Calculated elastic constant C13 and maximum zone-centre phonon frequency without LO shift for crystals that contain magnesium

For 11 crystals that contain magnesium, elastic constant C13 and maximum zone-centre phonon frequency without LO shift were calculated with PBEsol using Quantum ESPRESSO 7.5. The results are given below.

| crystal | C13 (GPa) | max. phonon at Γ, no LO shift (cm⁻¹) |
|---|---|---|
| MgZn2CdO4 (P3m1) | 101 | 584.42 |
| MgCdHgSe3 (P3m1) | 35 | 279.24 |
| Mg2HgO3 (I4/mmm) | 112 | 529.81 |
| Mg3BN3 (P4/mmm) | 52 | 1744.32 |
| MgIn2GeN4 (I-4) | 119 | 676.87 |
| SrMgTe2 (R-3m) | 29 | 218.71 |
| MgAl2GeN4 (I-4) | 143 | 713.68 |
| MgZnSe2 (R-3m) | 42 | 271.95 |
| MgS (wurtzite) | 44 | 337.27 |
| Mg4ZnO5 (I4/mmm) | 104 | 625.55 |
| Mg2ZnCdO4 (P4/mmm) | 113 | 554.48 |

Maximum zone-centre phonon frequency without LO shift ranges from 218.71 cm⁻¹ for SrMgTe2 to 1744.32 cm⁻¹ for Mg3BN3. In general, where the maximum zone-centre phonon frequency without LO shift is higher, the elastic constant C13 is higher too. Compare Mg3BN3 (maximum zone-centre phonon frequency without LO shift 1744.32 cm⁻¹, elastic constant C13 52 GPa) with Mg2ZnCdO4 (maximum zone-centre phonon frequency without LO shift 554.48 cm⁻¹, elastic constant C13 113 GPa). Here the crystal with the higher maximum zone-centre phonon frequency without LO shift has the lower elastic constant C13. Averaged over the 3 crystals that contain nitrogen, the maximum zone-centre phonon frequency without LO shift is 1044.96 cm⁻¹. Averaged over the rest, it is 425.18 cm⁻¹.